Computed substitution energy, distance to the site's neighbours and change in volume per atom, point defects in crystals that contain vanadium

Below are substitution energy, distance to the site's neighbours and change in volume per atom of 17 point defects in crystals that contain vanadium. All values come from PET-OMat-S calculations run in UPET.

| crystal | crystal structure | defect | substitution energy (eV) | mean distance to neighbours (Å) | change in volume (%) |
|---|---|---|---|---|---|
| ZrV2 | I4_1/amd | Hf-doped, +2.4% biaxial strain in the (001) plane, cell of 24 atoms | -0.05 | 3.061 | -0.18 |
| VRu | CsCl type | W-doped, cell of 32 atoms | 0.93 | 2.739 | 0.88 |
| Ti2VPt | Heusler | Zn-doped, cell of 32 atoms | 1.98 | 2.697 | 0.09 |
| Mg2VBr6 | P-31m | Mn-doped, cell of 27 atoms | 2.00 | 2.690 | -0.10 |
| V5S4 | I4/m | Sn-doped, cell of 27 atoms | 4.49 | 2.668 | 4.94 |
| VRh | P4/mmm | Ni-doped, cell of 32 atoms | 0.39 | 2.650 | -0.77 |
| V3Pt | Pm-3n | Fe-doped, cell of 32 atoms | 0.92 | 2.612 | -1.22 |
| TaV2 | cubic Laves | Ti-doped, cell of 24 atoms | 0.50 | 2.583 | 0.79 |
| Ti3V2Si3 | P6_3/mcm | Mo-doped, cell of 32 atoms | 0.27 | 2.580 | 0.62 |
| VCoSi | half-Heusler | Sn-doped, cell of 24 atoms | 1.66 | 2.461 | 2.74 |
| Ta2VB6 | R-3m | Fe-doped, cell of 36 atoms | 2.02 | 2.405 | 0.05 |
| VWN2 | Pmm2 | Sb-doped, cell of 32 atoms | 4.67 | 2.329 | 2.53 |
| VTl3Se4 | I-43m | Cl-doped, cell of 32 atoms | -1.04 | 2.231 | 1.23 |
| TiVCN | R3m | Hf-doped, cell of 28 atoms | 0.14 | 2.188 | 1.87 |
| TaVC2 | I4_1/amd | Mn-doped, cell of 32 atoms | 1.89 | 2.123 | -1.45 |
| VMoN2 | P-3m1 | W-doped, cell of 32 atoms | 0.26 | 2.105 | 0.11 |
| Ti6TaVC4 | Cm | W-doped, cell of 24 atoms | 0.66 | 2.094 | -0.64 |

This table shows no consistent relation between the distance to the site's neighbours and the substitution energy.

Defect energies are for neutral defects, with atoms exchanged with the pure elements.